Calculations with PBEsol in VASP gave the static permittivity, electronic permittivity and lattice parameter a of 15 crystals of space group Imma, which the table reports.

| crystal | static relative permittivity | electronic relative permittivity | a (Å) |
|---|---|---|---|
| K2Li2SeS | 8.44 | 3.9 | 6.1735 |
| BaZrO3 | 54.37 | 4.9 | 5.9263 |
| Mg2H3F | 8.83 | 3.3 | 6.0602 |
| Li2HSCl | 5.00 | 2.7 | 6.2228 |
| LuAlO3 | 32.92 | 4.2 | 5.1662 |
| K2Mg2SbP | 13.34 | 6.9 | 6.4926 |
| Si2GeN4 | 14.08 | 5.8 | 5.5841 |
| K2Li2TeS | 10.71 | 4.2 | 6.4098 |
| LaAlO3 | 26.34 | 4.8 | 5.3386 |
| ZnAlGaO4 | 10.02 | 3.8 | 5.7745 |
| InGaZnO4 | 11.98 | 4.5 | 6.0480 |
| MgZnGeO4 | 10.59 | 4.0 | 5.8432 |
| Ge2SiN4 | 14.07 | 6.3 | 5.6871 |
| Li2HSeCl | 5.31 | 3.0 | 6.3811 |
| AlGaH6 | 13.08 | 4.8 | 6.4302 |

The static permittivity is highest for BaZrO3, at 54.37, and lowest for Li2HSCl, at 5.00. Ordering the crystals by electronic permittivity shows that the static permittivity is generally higher where the electronic permittivity is higher. Compared with LuAlO3, K2Mg2SbP has a higher electronic permittivity (6.9 against 4.2) but a static permittivity that is lower (13.34 against 32.92). This pair runs against the tendency. The 6 crystals that contain oxygen have a mean static permittivity of 24.37, the others a mean of 10.32.